Computed distance to the site's neighbours, density of states near the Fermi level and change in volume per atom for point defects in crystals that contain titanium

The table lists the distance to the site's neighbours, density of states near the Fermi level and change in volume per atom of 11 point defects in crystals that contain titanium, all calculated with LDA in VASP 6.6.1.

| crystal | crystal structure | defect | mean distance to neighbours (Å) | DOS within 0.4 eV of the Fermi level (states/eV per atom) | change in volume (%) |
|---|---|---|---|---|---|
| TiSi | Pnma | 25% Bi | 2.80 | 0.54 | 12.47 |
| HfTiN2 | P4/mmm | 25% W | 2.16 | 0.37 | -1.92 |
| TiPdPt2Si4 | Pm | 12.5% Sb | 2.72 | 0.53 | 4.18 |
| TiNbCN | P3m1 | V-doped, cell of 36 atoms | 2.11 | 0.34 | -0.56 |
| Ti2Nb2CN3 | I4/mmm | B-doped, cell of 32 atoms | 2.17 | 0.40 | 0.88 |
| Ti3Hg | Cu3Au type | Cd-doped, cell of 32 atoms | 2.85 | 1.31 | 0.05 |
| ZrTiN2 | R-3m | 25% Pb | 2.39 | 0.40 | 5.32 |
| Ti2AlC | P6_3/mmc | 25% Zn | 2.91 | 0.49 | -0.57 |
| TiCrP | P-62m | 16.7% As | 2.34 | 0.60 | 1.87 |
| LaTi3Si4 | Pm | 12.5% Sb | 2.82 | 0.60 | 3.35 |
| TiAl2 | I4_1/amd | Si-doped, cell of 24 atoms | 2.78 | 0.46 | -0.94 |

Taken over the whole table, a larger distance to the site's neighbours is mostly found together with a higher density of states near the Fermi level. With a density of states near the Fermi level of 0.60 states/eV per atom, TiCrP with 16.7% As exceeds Ti2AlC with 25% Zn (0.49 states/eV per atom) in this respect, yet the distance to the site's neighbours of TiCrP with 16.7% As, 2.34 Å, is smaller than that of Ti2AlC with 25% Zn, 2.91 Å. Among these crystals, Ti2AlC with 25% Zn has the largest distance to the site's neighbours, at 2.91 Å, while V-doped TiNbCN has the smallest, at 2.11 Å. The 4 crystals that contain nitrogen have a mean distance to the site's neighbours of 2.21 Å, the others one of 2.75 Å.